Below are formation energy, maximum zone-centre phonon frequency without LO shift and minimum optical phonon frequency of 9 crystals of two elements, calculated with MACE-MPA-0 using MACE.

| crystal | formation energy (eV/atom) | max. phonon at Γ, no LO shift (cm⁻¹) | min. optical phonon at Γ (cm⁻¹) |
|---|---|---|---|
| V2Co (antifluorite) | 0.34 | 162 | 147 |
| CoCu4 (C2/m) | 0.10 | 223 | 118 |
| Ni3Pd (Cu3Au type) | 0.04 | 241 | 150 |
| NiCu4 (R-3m) | 0.00 | 247 | 67 |
| NiPd (NiAs type) | 0.08 | 251 | 71 |
| SiGe (R3m) | 0.01 | 403 | 61 |
| Ge7C (Cm) | 0.28 | 459 | 69 |
| MoN (WC type) | −0.39 | 520 | 514 |
| SnO2 (fluorite) | −1.61 | 529 | 320 |

The formation energy is highest for V2Co and lowest for SnO2, at 0.34 eV/atom and −1.61 eV/atom respectively. Crystals with a higher maximum zone-centre phonon frequency without LO shift mostly have a lower formation energy. Compare Ge7C with Ni3Pd. Ge7C has the higher maximum zone-centre phonon frequency without LO shift, 459 cm⁻¹ against 241 cm⁻¹, and still its formation energy of 0.28 eV/atom is higher than the 0.04 eV/atom of Ni3Pd. MoN and SnO2 match closely in maximum zone-centre phonon frequency without LO shift (520 cm⁻¹, 529 cm⁻¹) and still differ clearly in formation energy (−0.39 eV/atom, −1.61 eV/atom).